Calculated values: mean nearest-neighbour distance and density of crystals that contain tellurium

We calculated the mean nearest-neighbour distance and density of 18 crystals that contain tellurium with LDA in SIESTA. The table collects the results.

```
crystal	structure	mean nearest-neighbour distance (Å)	density (g/cm³)
Sr4Te3Se	Pm-3m	3.22	5.060
Sn4Te2SeS	P4/mmm	3.04	6.193
SnPbTeSe	P4/nmm	3.01	7.489
Na2Au2TeSe	P4mm	2.89	8.138
HfTe5	Cmcm	2.89	7.131
CdSiGe2Te5	P3m1	2.86	6.605
Mo3SnTe7Se	P3m1	2.79	7.788
In2Te3	Imm2	2.77	5.922
Cd4SnTe2S3	I4mm	2.67	6.714
TeSe	P2	2.67	6.170
Ba2CdTeS6	I4/m	2.66	4.630
ZrWMo2Te6Se2	Pm	2.66	7.958
Hg6TeSe5	R3	2.64	8.202
GaIn3TeSe3	Cm	2.61	5.640
MgAg2SiTe4	I-4	2.61	5.468
Cd2Hg2TeSeS2	Amm2	2.57	6.809
TaNbW2TeSe7	Cm	2.56	8.873
Zn4Te3Se	Amm2	2.50	5.894
```

The data show no clear connection between the density and the mean nearest-neighbour distance. Of all entries, Sr4Te3Se has the largest mean nearest-neighbour distance and Zn4Te3Se the smallest mean nearest-neighbour distance, with 3.22 Å and 2.50 Å. Calculations of this kind do not establish that each of these crystals can be prepared, and some are purely hypothetical.